### Crystals that contain rhenium: Debye temperature, formation energy and bulk modulus

For 19 crystals that contain rhenium, the table gives Debye temperature, formation energy and bulk modulus. The values come from MACE-MPA-0 calculations that I run in MACE.

```
crystal             elastic Debye temperature (K)  formation energy (eV/atom)  bulk modulus (GPa)
ReW6Mo (P-4m2)                              297.8                      0.1345                 308
ReW (Cmmm)                                  321.8                      0.1301                 331
MnReSb8 (P1)                                211.5                      0.1296                  48
Re3Mo (Pmm2)                                217.7                      0.1213                 278
NbReW (Cmmm)                                381.7                     -0.0627                 355
MgHfFe2Re2 (Pm)                             315.2                     -0.0729                 165
Re3P (I-42m)                                332.7                     -0.0915                 372
V2Ga2CoRe3 (R3m)                            376.4                     -0.0963                 263
TiNb2Re (P2/m)                              322.2                     -0.1609                 213
TaNbRe2 (C2/m)                              360.6                     -0.1769                 319
Re2SbS2 (P2_1/m)                            265.6                     -0.1792                  82
MnAl2Re3 (Amm2)                             396.8                     -0.2517                 225
ReMoB2 (I-4m2)                              558.0                     -0.3356                 407
YRe2GeC (Cmcm)                              267.5                     -0.3366                 162
Y2Re4SiGeC2 (Amm2)                          299.7                     -0.4204                 176
YRe2SiB (Cmcm)                              320.7                     -0.4838                 172
TaReTe2S2 (Imm2)                            201.8                     -0.5743                  65
LiRePb2O6 (Fm-3m)                           239.0                     -1.6040                  79
Sr2TiReO6 (Fm-3m)                           483.4                     -2.7382                 170
```

- ReMoB2 has the highest Debye temperature in the table, 558.0 K, and TaReTe2S2 the lowest, 201.8 K.
- I see a tendency for the bulk modulus to be higher in crystals whose Debye temperature is higher.
- Against this tendency, Sr2TiReO6 has a higher Debye temperature than ReW6Mo (483.4 K against 297.8 K) and yet a lower bulk modulus (170 GPa against 308 GPa).
- Another exception comes from MgHfFe2Re2 and Re3Mo. The Debye temperature of MgHfFe2Re2 is higher, at 315.2 K compared with 217.7 K for Re3Mo, but MgHfFe2Re2 still shows a bulk modulus of 165 GPa, which is lower than the 278 GPa of Re3Mo.
- Compare ReW and YRe2SiB. Their Debye temperature is nearly equal, 321.8 K against 320.7 K, yet the bulk modulus is 331 GPa for the one and 172 GPa for the other.